# Calculated maximum shift of a host atom and defect formation energy of point defects in crystals that contain tungsten

This table holds the maximum shift of a host atom and defect formation energy that I calculated for 9 point defects in crystals that contain tungsten. The calculations were done with PBE in VASP.

| crystal | crystal structure | defect | max. shift of a host atom (Å) | defect formation energy (eV) |
|---|---|---|---|---|
| WMoO6 | P4mm | Mo vacancy, cell of 31 atoms | 1.715 | 15.4 |
| WO3 | P4/nmm | W interstitial, cell of 33 atoms | 0.581 | 12.7 |
| ZrW2 | I4_1/amd | W-on-Zr antisite, −2.4% biaxial strain in the (001) plane, cell of 24 atoms | 0.025 | 1.1 |
| WMoSi4 | P2_1/m | O interstitial, cell of 25 atoms | 0.299 | 1.7 |
| NbW2 | I4/mmm | W-on-Nb antisite, cell of 27 atoms | 0.018 | −0.1 |
| WB2 | P6_3/mmc | C interstitial, cell of 49 atoms | 0.771 | 5.1 |
| TiWN2 | Cm | W-on-Ti antisite (site 2 of 2), cell of 24 atoms | 0.028 | 2.5 |
| WMoN2 | P6_3/mmc | O interstitial, cell of 33 atoms | 0.318 | 2.7 |
| WSeS | – | Se vacancy, sheet, cell of 35 atoms | 0.152 | 2.1 |

- The highest defect formation energy in the table belongs to the Mo vacancy in WMoO6 (15.4 eV), the lowest to the W-on-Nb antisite in NbW2 (−0.1 eV).
- The defect formation energy and the maximum shift of a host atom tend to rise together: a higher defect formation energy usually comes with a larger maximum shift of a host atom.
- An exception is the W-on-Ti antisite in TiWN2: its defect formation energy (2.5 eV) is higher than that of the O interstitial in WMoSi4 (1.7 eV), yet its maximum shift of a host atom (0.028 Å) is smaller than that of the O interstitial in WMoSi4 (0.299 Å).

The defects are neutral, and their energies are for atoms exchanged with the pure elements.